### Computed values of elastic constant C44 and elastic constant C11 for crystals of space group P4/mmm

The table lists the elastic constant C44 and elastic constant C11 of 7 crystals of space group P4/mmm, as calculated with SevenNet-0 in SevenNet.

| crystal | C44 (GPa) | C11 (GPa) |
|---|---|---|
| K2TiWO6 | 85.08 | 381.6 |
| PrLuSn6 | 13.80 | 57.7 |
| Cs2LuTa2O8 | 4.34 | 176.0 |
| ZnCdSn2O4 | 17.69 | 173.5 |
| Sr3Hf2NbO9 | 61.42 | 313.2 |
| BaNaTa2O6 | 68.85 | 290.9 |
| CoCuMo2 | 84.14 | 311.9 |

The highest elastic constant C44 in the table belongs to K2TiWO6, at 85.08 GPa, and the lowest to Cs2LuTa2O8, at 4.34 GPa. Crystals with a higher elastic constant C11 tend to have a higher elastic constant C44 as well. The tendency does not hold for every pair. For Cs2LuTa2O8, the elastic constant C11 is higher than for PrLuSn6 (176.0 GPa and 57.7 GPa), but the elastic constant C44 is lower (4.34 GPa and 13.80 GPa).